## Table of density of states near the Fermi level and net spin moment per atom for crystals of space group P3m1

We calculated the density of states near the Fermi level and net spin moment per atom of 11 crystals of space group P3m1 with LDA, using SIESTA, and list them in the following table. Before the property calculations, each structure was relaxed with PBE+D3(BJ). The listed mean atomic mass derives from composition alone, not from the calculations.

```
crystal    DOS within 0.2 eV of the Fermi level (states/eV per atom)  net moment per atom (μB)  mean atomic mass (u)
ZrHfVSe6                                                        0.57                     0.199                 88.28
VPtSe3S                                                         0.41                     0.194                 85.83
ZrVSe3S                                                         0.38                     0.169                 68.52
VWTe2Se2                                                        0.33                     0.130                107.99
ReMo2SeS5                                                       0.41                     0.045                 68.60
VReSeS3                                                         0.96                     0.014                 68.72
TiReSeS3                                                        0.65                     0.000                 68.20
ReWSe3S                                                         0.62                     0.000                106.50
TaReSeS3                                                        0.73                     0.000                 90.39
NbReSe3S                                                        0.74                     0.000                 91.35
PtReSeS3                                                        0.87                     0.000                 92.74
```

The mean net spin moment per atom is 0.008 μB among the 7 crystals that contain rhenium and 0.173 μB among the rest. In most cases, the higher the density of states near the Fermi level, the smaller the net spin moment per atom. Compared with VWTe2Se2, ZrHfVSe6 has a higher density of states near the Fermi level (0.57 states/eV per atom versus 0.33 states/eV per atom) and yet a larger net spin moment per atom (0.199 μB versus 0.130 μB). The comparison of VReSeS3 with TiReSeS3 also runs against the tendency. VReSeS3 has a higher density of states near the Fermi level, 0.96 states/eV per atom compared with 0.65 states/eV per atom, while its net spin moment per atom, 0.014 μB, is larger than that of TiReSeS3, 0.000 μB.